# Computed mean nearest-neighbour distances across crystals of space group P-43m

The mean nearest-neighbour distances of 10 crystals of space group P-43m were computed in GPAW at the r2SCAN+D3(BJ) level and are listed here. No calculation enters the mean atomic mass, which the formula alone fixes.

```
crystal	mean atomic mass (u)	mean nearest-neighbour distance (Å)
SnBr4	87.67	2.4543
In4PN3	66.53	2.2299
SnCl4	52.10	2.2952
SnI4	125.26	2.6853
Li4Al3GaC4	18.87	2.1117
Ga3BP4	42.98	2.1612
SiGe3C4	36.75	1.9250
PbI4	142.96	2.7963
Na3LiBr4	49.44	2.6459
Na3LiCl4	27.21	2.4865
```

The mean nearest-neighbour distance and the mean atomic mass mostly rise together across the table. Na3LiCl4 and In4PN3 run against this tendency: Na3LiCl4 has the larger mean nearest-neighbour distance (2.4865 Å against 2.2299 Å), yet its mean atomic mass is lower, 27.21 u against 66.53 u. The mean nearest-neighbour distance barely differs between SnBr4 (2.4543 Å) and Na3LiCl4 (2.4865 Å), while the mean atomic mass does: 87.67 u against 27.21 u.